### Density of states near the Fermi level and distance to the site's neighbours of point defects in crystals that contain aluminium

Using the unnamed code with r2SCAN, we computed the density of states near the Fermi level and distance to the site's neighbours of 17 point defects in crystals that contain aluminium, and the table reports the results.

```
crystal      crystal structure                                                              defect  DOS within 0.4 eV of the Fermi level (states/eV per atom)  mean distance to neighbours (Å)
Al3CuPt                   P3m1  Fe-doped, +2% biaxial strain in the (0001) plane, cell of 45 atoms                                                      0.195                            2.584
Al3Ir                 P6_3/mmc                                                            16.7% Ga                                                      0.214                            2.758
Nb2AlMo2C3            P6_3/mmc                                                            16.7% Cd                                                      0.416                            3.038
TiAl3                   I4/mmm                                                            8.33% Hg                                                      0.410                            2.848
Al2Cu                   I4/mcm                                                              25% Ir                                                      0.353                            2.544
TiAl2                 I4_1/amd                                          Ta-doped, cell of 24 atoms                                                      0.428                            2.830
Al4CuIr                   R-3m                                          Pt-doped, cell of 24 atoms                                                      0.351                            2.552
AlAs                 rock salt                                          Cd-doped, cell of 32 atoms                                                      0.353                            2.757
AlMoB                     Cmcm                                                               10% W                                                      0.203                            2.350
Nb2AlC                P6_3/mmc                                           W-doped, cell of 32 atoms                                                      0.345                            2.133
Ti3Ta3Al2C4              P-3m1                                          Zr-doped, cell of 48 atoms                                                      0.300                            2.282
TiAl                      C2/m                                          Nb-doped, cell of 36 atoms                                                      0.618                            2.859
Al2Ga4PN5                 P3m1                                          Sn-doped, cell of 48 atoms                                                      0.061                            2.107
Al6Ga2P3N5                 R3m                                          Ge-doped, cell of 48 atoms                                                      0.086                            2.314
Al3Co                   P4/mmm                                          Mn-doped, cell of 32 atoms                                                      0.432                            2.592
AlCu                      C2/m                                                              10% Hg                                                      0.214                            2.757
Al4SbP3                    R3m                                          Ge-doped, cell of 32 atoms                                                      0.086                            2.454
```

The distance to the site's neighbours and the density of states near the Fermi level broadly rise together: a larger distance to the site's neighbours usually goes with a higher density of states near the Fermi level. Compared with W-doped Nb2AlC, Fe-doped Al3CuPt has a larger distance to the site's neighbours (2.584 Å versus 2.133 Å) but a density of states near the Fermi level that is lower (0.195 states/eV per atom versus 0.345 states/eV per atom), contrary to the general tendency. A similar distance to the site's neighbours does not imply a similar density of states near the Fermi level, as Fe-doped Al3CuPt and Mn-doped Al3Co show: 2.584 Å and 2.592 Å in distance to the site's neighbours, but 0.195 states/eV per atom and 0.432 states/eV per atom in density of states near the Fermi level.